Calculated Poisson's ratio, formation energy and density across crystals that contain lithium

The values of Poisson's ratio, formation energy and density in the table come from PBEsol calculations in GPAW on 6 crystals that contain lithium.

```
crystal   structure  Poisson's ratio  formation energy (eV/atom)  density (g/cm³)
SrLi3         Fm-3m             0.45                        0.07              1.5
Li3Cu    Cu3Au type             0.31                        0.06              2.3
LiGaAg2     Heusler             0.33                       -0.25              7.9
Li2MgPb    P6_3/mmc             0.21                       -0.26              4.6
Li2AgPb       F-43m             0.32                       -0.30              7.5
Li6SbAs      P4/nmm             0.18                       -0.66              3.1
```

The Poisson's ratio ranges from 0.18 for Li6SbAs to 0.45 for SrLi3. Crystals with a higher Poisson's ratio mostly have a higher formation energy as well. LiGaAg2 and Li3Cu run against this tendency: LiGaAg2 has the higher Poisson's ratio of the two (0.33 against 0.31), yet its formation energy, -0.25 eV/atom, is lower than that of Li3Cu, 0.06 eV/atom.